Films with (100) faces: calculated density of states near the Fermi level, surface energy and work function

We used VASP with PBEsol to calculate the density of states near the Fermi level, surface energy and work function of 7 films with (100) faces, and the table summarizes what came out.

```
crystal        crystal structure    film  DOS within 0.2 eV of the Fermi level (states/eV per atom)  surface energy (J/m²)  work function (eV)
SnPb(100)                   Pmma   4.7 Å                                                      0.879                   0.37                 4.1
LaOs2Si2(100)             I4/mmm   6.3 Å                                                      0.853                   2.38                 4.2
Fe4Ni(100)                  C2/m  11.5 Å                                                      1.129                   3.10                 4.2
ThFe2Si2(100)             I4/mmm   8.0 Å                                                      1.029                   2.39                 4.3
Ni5Pd(100)                  C2/m   7.5 Å                                                      1.732                   2.41                 4.7
Ni2Cu5(100)                 C2/m  12.4 Å                                                      0.641                   2.05                 4.7
NiPt2Te3(100)               C2/m   8.3 Å                                                      0.547                   0.64                 4.8
```

As a rule, though not in every case, the crystals with a higher surface energy are also those with a higher density of states near the Fermi level. A counterexample is Ni2Cu5(100), whose surface energy (2.05 J/m²) is higher than that of SnPb(100) (0.37 J/m²) but whose density of states near the Fermi level (0.641 states/eV per atom) is lower than the value for SnPb(100) (0.879 states/eV per atom). The surface energy is highest for Fe4Ni(100) (3.10 J/m²) and lowest for SnPb(100) (0.37 J/m²). Although the surface energy is almost identical for ThFe2Si2(100) (2.39 J/m²) and Ni5Pd(100) (2.41 J/m²), the density of states near the Fermi level is 1.029 states/eV per atom for the former and 1.732 states/eV per atom for the latter.